### Elastic constant C33 and transverse speed of sound of crystals that contain aluminium

Each row of the table is one of 13 crystals that contain aluminium, and the columns give the elastic constant C33 and transverse speed of sound. All values come from calculations with PBEsol, run in VASP.

```
crystal      structure  C33 (GPa)  transverse speed of sound (km/s)
Al2Mo           P6/mmm      382.0                               3.6
TaAlPb2O6       P4/mmm      300.6                               3.3
Al5CuRuW        P4/mmm      285.9                               3.7
Al4CN2O          I-42m      276.2                               5.6
AlB4Sb4N           R3m      246.7                               3.5
Al2GaP2N          P3m1      231.8                               4.0
LaAlSi          I4_1md      187.9                               3.5
TiAlCoAg          P4mm      181.9                               2.8
AlGa3SbP3         P3m1      161.8                               2.9
Sc3Al2InN6        P31m      147.9                               3.7
Al4Sb3As           R3m      110.7                               2.7
AlIn5Sb3As3       P3m1       94.7                               2.1
AlAgHg2Te4       I-42m       56.5                               1.5
```

The transverse speed of sound ranges from 1.5 km/s for AlAgHg2Te4 to 5.6 km/s for Al4CN2O. The elastic constant C33 and the transverse speed of sound tend to go together in this table: a higher elastic constant C33 usually comes with a higher transverse speed of sound. Compare TaAlPb2O6 with Sc3Al2InN6. Although TaAlPb2O6 has the higher elastic constant C33 (300.6 GPa, against 147.9 GPa for Sc3Al2InN6), its transverse speed of sound of 3.3 km/s is lower than the 3.7 km/s of Sc3Al2InN6. For the 4 crystals in the table that contain nitrogen, the transverse speed of sound averages 4.2 km/s, while the remaining crystals average 2.9 km/s. The calculations say nothing about whether all of these crystals can be made, and a few of them exist only on paper.